We calculated the formation energy and effective electron mass for 10 crystals that contain oxygen, using WC in SIESTA 5.4.2, and collected the results in the table that follows. The mean atomic mass column is different from the others, since it comes straight from the formula rather than from any calculation.

```
crystal     structure  formation energy (eV/atom)  electron mass (mₑ)  mean atomic mass (u)
MgZnCd2O4       P-4m2                       -1.58                0.12                 47.31
KMg3ZnAsO3       Amm2                       -1.57                0.13                 33.37
KNaGa2O4          P-1                       -1.95                0.30                 33.19
KNaGa2O4           P1                       -1.95                0.30                 33.19
MgSiO3            R32                       -2.74                0.37                 20.08
Ba2LaAsO6       Fm-3m                       -2.65                0.48                 58.45
KLaTi2O6         Amm2                       -3.29                0.59                 36.97
NaSc2AuO4        C2/m                       -2.62                0.68                 46.73
Nb2MoO8          Cmm2                       -2.47                1.15                 37.25
KLiNb2O6           R3                       -2.65                1.18                 32.78
```

If you sort by formation energy, the effective electron masses tend to drop as you go, so a higher formation energy mostly goes with a smaller effective electron mass. Compare Nb2MoO8 with MgSiO3. The formation energy is higher for Nb2MoO8 (-2.47 eV/atom against -2.74 eV/atom), but the effective electron mass of Nb2MoO8 is larger (1.15 mₑ against 0.37 mₑ). Likewise, if you compare KLiNb2O6 with KLaTi2O6, you find that the formation energy of KLiNb2O6 is higher, at -2.65 eV/atom versus -3.29 eV/atom, but the effective electron mass of KLiNb2O6 (1.18 mₑ) is larger than that of KLaTi2O6 (0.59 mₑ). With formation energies of -2.62 eV/atom and -2.65 eV/atom, NaSc2AuO4 and KLiNb2O6 are practically level, while their effective electron masses, 0.68 mₑ and 1.18 mₑ, differ clearly. If you split the table, the 3 crystals that contain magnesium come to a mean effective electron mass of 0.21 mₑ, and the rest to 0.67 mₑ.